# Crystals that contain manganese: maximum atomic spin moment and band gap

For 9 crystals that contain manganese we calculated the maximum atomic spin moment and band gap with LDA, using CP2K 2026.2, and collected the results in the table below. The atomic positions and cell shapes were taken from a prior relaxation with r2SCAN.

```
crystal         structure  max. spin moment of an atom (μB)  band gap (eV)
RbMnF3   cubic perovskite                               4.8           2.50
MnTlF3   cubic perovskite                               4.8           1.75
MnSO4                Cmcm                               4.8           1.44
MnGeO3                R-3                               4.7           1.13
TiMnO3                R3c                               4.6           1.12
LaMnSbO            P4/nmm                               4.1           0.40
Mn3AlC              Pm-3m                               2.4           0.00
MnFeO3                R3c                               3.9           0.00
MnNF               Pmn2_1                               2.2           0.00
```

Across the table, a larger band gap tends to go with a larger maximum atomic spin moment.